# A table of mean nearest-neighbour distance and ionisation energy for films that contain copper

Using r2SCAN as implemented in VASP, we computed the mean nearest-neighbour distance and ionisation energy of 18 films that contain copper, and the table shows them side by side.

```json
[
  {"crystal": "Rb2CuBr2Cl2(001)", "crystal structure": "Cmce", "film": "10.7 Å", "mean nearest-neighbour distance (Å)": 2.62, "ionisation energy (eV)": 6.341},
  {"crystal": "GaCuS2(110)", "crystal structure": "I-42d", "film": "7.5 Å", "mean nearest-neighbour distance (Å)": 2.23, "ionisation energy (eV)": 5.471},
  {"crystal": "Na2CuF4(010)", "crystal structure": "P2_1/c", "film": "13.8 Å", "mean nearest-neighbour distance (Å)": 2.00, "ionisation energy (eV)": 5.468},
  {"crystal": "CuP2(001)", "crystal structure": "P2_1/c", "film": "13.7 Å", "mean nearest-neighbour distance (Å)": 2.20, "ionisation energy (eV)": 5.408},
  {"crystal": "CuBr(110)", "crystal structure": "zinc blende", "film": "6.1 Å", "mean nearest-neighbour distance (Å)": 2.37, "ionisation energy (eV)": 5.388},
  {"crystal": "Cu2GeS3(010)", "crystal structure": "Cc", "film": "16.7 Å", "mean nearest-neighbour distance (Å)": 2.24, "ionisation energy (eV)": 5.170},
  {"crystal": "InCd2CuS4(100)", "crystal structure": "I-42m", "film": "11.3 Å", "mean nearest-neighbour distance (Å)": 2.39, "ionisation energy (eV)": 5.067},
  {"crystal": "Cu2SnS3(010)", "crystal structure": "Cc", "film": "5.8 Å", "mean nearest-neighbour distance (Å)": 2.28, "ionisation energy (eV)": 5.050},
  {"crystal": "CuAgS(010)", "crystal structure": "Cmcm", "film": "6.7 Å", "mean nearest-neighbour distance (Å)": 2.25, "ionisation energy (eV)": 5.048},
  {"crystal": "ScCuTe2(11-20)", "crystal structure": "P3m1", "film": "6.4 Å", "mean nearest-neighbour distance (Å)": 2.64, "ionisation energy (eV)": 5.028},
  {"crystal": "InCuTe2(110)", "crystal structure": "I-42d", "film": "8.9 Å", "mean nearest-neighbour distance (Å)": 2.60, "ionisation energy (eV)": 4.865},
  {"crystal": "CuCl(110)", "crystal structure": "zinc blende", "film": "3.8 Å", "mean nearest-neighbour distance (Å)": 2.22, "ionisation energy (eV)": 4.797},
  {"crystal": "Cu2O(111)", "crystal structure": "Pn-3m", "film": "12.1 Å", "mean nearest-neighbour distance (Å)": 1.84, "ionisation energy (eV)": 4.786},
  {"crystal": "Cu2SiSeS2(010)", "crystal structure": "Imm2", "film": "16.5 Å", "mean nearest-neighbour distance (Å)": 2.19, "ionisation energy (eV)": 4.651},
  {"crystal": "CaCuSb(11-20)", "crystal structure": "P6_3/mmc", "film": "6.6 Å", "mean nearest-neighbour distance (Å)": 2.70, "ionisation energy (eV)": 4.290},
  {"crystal": "CuBiSeO(100)", "crystal structure": "P4/nmm", "film": "9.7 Å", "mean nearest-neighbour distance (Å)": 2.30, "ionisation energy (eV)": 4.248},
  {"crystal": "SrCuSb(11-20)", "crystal structure": "P6_3/mmc", "film": "8.9 Å", "mean nearest-neighbour distance (Å)": 2.75, "ionisation energy (eV)": 3.713},
  {"crystal": "LaCuO2(11-20)", "crystal structure": "R-3m", "film": "5.8 Å", "mean nearest-neighbour distance (Å)": 1.92, "ionisation energy (eV)": 3.341}
]
```

As far as this table goes, mean nearest-neighbour distance and ionisation energy appear unrelated. Of all the crystals listed, SrCuSb(11-20) has the largest mean nearest-neighbour distance (2.75 Å) and Cu2O(111) the smallest mean nearest-neighbour distance (1.84 Å). With mean nearest-neighbour distances of 2.62 Å and 2.64 Å, Rb2CuBr2Cl2(001) and ScCuTe2(11-20) are almost level in mean nearest-neighbour distance, but not in ionisation energy, where they reach 6.341 eV and 5.028 eV.